For 8 crystals of the NiAs type, the density and lattice parameter a were calculated at the MS2 level using VASP 6.6.1. The results are collected in the following table. The mean atomic mass follows from the formula alone and is not computed.

| crystal | density (g/cm³) | mean atomic mass (u) | a (Å) |
|---|---|---|---|
| VN | 6.28 | 32 | 2.74 |
| GaN | 7.26 | 42 | 2.97 |
| SiGe | 4.75 | 50 | 3.74 |
| TiAs | 5.88 | 61 | 3.63 |
| NbP | 6.33 | 62 | 3.42 |
| MgTe | 4.87 | 76 | 4.19 |
| BiSb | 8.76 | 165 | 4.33 |
| PtBi | 14.93 | 202 | 4.36 |

As a rule, though not without exception, a crystal with a larger lattice parameter a also has a higher mean atomic mass. The trend does not hold for every pair. SiGe has the larger lattice parameter a (3.74 Å against 3.42 Å), yet its mean atomic mass is lower than that of NbP (50 u against 62 u). The lattice parameter a ranges from 2.74 Å for VN to 4.36 Å for PtBi.